The mean nearest-neighbour distance and density given below for 10 crystals of space group P6/mmm were obtained from LDA calculations performed with GPAW 26.7.0. The mean atomic mass requires no calculation, being determined by the composition of each crystal. The densities reported here may be slightly high, as LDA usually yields volumes a little smaller than measured.

```
crystal  mean atomic mass (u)  mean nearest-neighbour distance (Å)  density (g/cm³)
CoSn                       89                                 2.55              9.3
WSe3                      105                                 2.43              5.6
AlNi                       43                                 2.41              5.3
LiCu2                      45                                 2.39              6.3
YCo3B2                     48                                 2.18              7.7
ZrNbB4                     38                                 2.01              6.7
HfNbB4                     52                                 2.00              9.5
TiNbB4                     31                                 1.96              6.0
TiB2                       23                                 1.93              4.7
RbC8                       20                                 1.60              2.6
```

On the whole, the mean atomic mass tends to be higher where the mean nearest-neighbour distance is larger. AlNi and HfNbB4 depart from this trend: AlNi has the larger mean nearest-neighbour distance (2.41 Å against 2.00 Å), yet its mean atomic mass is lower (43 u against 52 u). The mean nearest-neighbour distance neither rises nor falls consistently on going down the group in the series TiNbB4 1.96 Å, ZrNbB4 2.01 Å, HfNbB4 2.00 Å.